## Table of elastic constant C13, Poisson's ratio and Debye temperature for crystals that contain iron

This table lists the elastic constant C13, Poisson's ratio and Debye temperature of 13 crystals that contain iron, calculated with SevenNet-0 in SevenNet 0.13.0.

| crystal | C13 (GPa) | Poisson's ratio | elastic Debye temperature (K) |
|---|---|---|---|
| Fe2CoNi (R-3m) | 86 | 0.36 | 365 |
| ScFeBi2O6 (R3) | 36 | 0.28 | 320 |
| ZrFeO3 (R3c) | 102 | 0.35 | 422 |
| FeCo2Pd (P4mm) | 64 | 0.21 | 348 |
| AlFeNi6 (P4/mmm) | 166 | 0.36 | 400 |
| MnFe2Pt (P3m1) | 68 | 0.34 | 300 |
| FeHgPt2 (P4/mmm) | 117 | 0.45 | 121 |
| InFe2Co4Ge (R-3m) | 173 | 0.40 | 321 |
| MnFe4W (P6_3mc) | 130 | 0.33 | 379 |
| VMnFe4 (P6_3mc) | 99 | 0.33 | 413 |
| Sc2FeBiO6 (R3) | 102 | 0.33 | 436 |
| La2ScFeO6 (P-6m2) | 111 | 0.35 | 394 |
| FeNi2Pt12 (I4/m) | 207 | 0.41 | 210 |

At 207 GPa, the elastic constant C13 of FeNi2Pt12 is the highest elastic constant C13 here. The lowest elastic constant C13 is that of ScFeBi2O6, at 36 GPa. Crystals with a higher elastic constant C13 tend to have a higher Poisson's ratio as well. MnFe4W doesn't follow this tendency: its elastic constant C13 is higher than that of Fe2CoNi (130 GPa against 86 GPa), yet its Poisson's ratio is lower (0.33 against 0.36). The mean elastic constant C13 is 153 GPa across the 3 crystals that contain nickel, compared with 100 GPa across the others.